The table below lists the substitution energy and change in volume per atom of 16 bismuth-doped crystals, all of which I calculated with PBEsol in GPAW 26.7.0.

| crystal | crystal structure | defect | substitution energy (eV) | change in volume (%) |
|---|---|---|---|---|
| Si5Ge2C3 | Cm | Bi-doped, cell of 30 atoms | 1.71 | 3.194 |
| As3P | R-3m | Bi-doped, cell of 32 atoms | 0.36 | 2.861 |
| Ga3CuAs2Te2 | P-4m2 | Bi-doped, cell of 32 atoms | 0.87 | 1.993 |
| SiGe | P3m1 | Bi-doped, cell of 36 atoms | 1.41 | 1.939 |
| AlGa2As3 | Imm2 | Bi-doped, −1% biaxial strain in the (001) plane, cell of 30 atoms | 1.21 | 1.345 |
| SiGe2Sn | R3m | Bi-doped, cell of 32 atoms | 0.83 | 1.038 |
| SiSn | P3m1 | Bi-doped, cell of 24 atoms | 0.59 | 1.025 |
| Si4Ge3Sn | P3m1 | Bi-doped, cell of 32 atoms | 0.85 | 0.921 |
| Si3GeSn | Cm | Bi-doped, cell of 30 atoms | 1.08 | 0.653 |
| SrGaGeH | P3m1 | Bi-doped, cell of 36 atoms | 3.80 | 0.436 |
| Sn2TeS | R-3m | Bi-doped, cell of 28 atoms | 0.70 | 0.427 |
| AlAgTe2 | R-3m | Bi-doped, cell of 28 atoms | 1.11 | 0.427 |
| Cd5HgTe3S3 | P3m1 | Bi-doped, cell of 36 atoms | 1.72 | 0.235 |
| PbF2 | Immm | Bi-doped, +1.6% biaxial strain in the (110) plane, cell of 24 atoms | 2.31 | -0.048 |
| PbTe | NiAs type | Bi-doped, cell of 32 atoms | 1.11 | -0.342 |
| YZrHCl | R3m | Bi-doped, cell of 28 atoms | -1.12 | -0.562 |

At the top of the range for change in volume per atom is Bi-doped Si5Ge2C3 with 3.194 %, and at the bottom is Bi-doped YZrHCl with -0.562 %. Comparing the substitution energy with the change in volume per atom, I did not see a consistent pattern in these crystals. I found that Bi-doped Si5Ge2C3 and Bi-doped Cd5HgTe3S3 are very close in substitution energy, with 1.71 eV and 1.72 eV, while the change in volume per atom is 3.194 % for the first and 0.235 % for the second.